Bulk modulus, Poisson's ratio, longitudinal speed of sound and shear modulus of crystals of space group Pmmm: calculated values

The following table holds the bulk modulus, Poisson's ratio, longitudinal speed of sound and shear modulus of 8 crystals of space group Pmmm. The values come from calculations in VASP with PBEsol.

```
crystal,bulk modulus (GPa),Poisson's ratio,longitudinal speed of sound (km/s),shear modulus (GPa)
Mg3CdTe2Se2,57.97,0.2517,4.445,34
AlCuAgPt,170.57,0.3652,4.545,51
SrCaAsCl,39.36,0.2202,4.586,27
Al4NiPtIrRu,212.40,0.3101,5.683,92
AlNiCu,128.65,0.3175,5.811,53
YSc2InN4,190.81,0.2435,7.706,118
YSc2GaN4,197.92,0.2551,8.041,116
YSc2AlN4,204.26,0.2224,9.017,139
```

The longitudinal speed of sound ranges from 4.445 km/s for Mg3CdTe2Se2 to 9.017 km/s for YSc2AlN4. Across the table, the longitudinal speed of sound mostly increases with the shear modulus. Mg3CdTe2Se2 and SrCaAsCl depart from this tendency. The shear modulus of Mg3CdTe2Se2 is higher (34 GPa against 27 GPa), but its longitudinal speed of sound is lower (4.445 km/s against 4.586 km/s). Splitting the table gives 3 crystals that contain yttrium, with a mean longitudinal speed of sound of 8.255 km/s. The other crystals average 5.014 km/s. In the series YSc2AlN4 9.017 km/s, YSc2GaN4 8.041 km/s, YSc2InN4 7.706 km/s, one element moves down a group of the periodic table, and the longitudinal speed of sound falls at every step.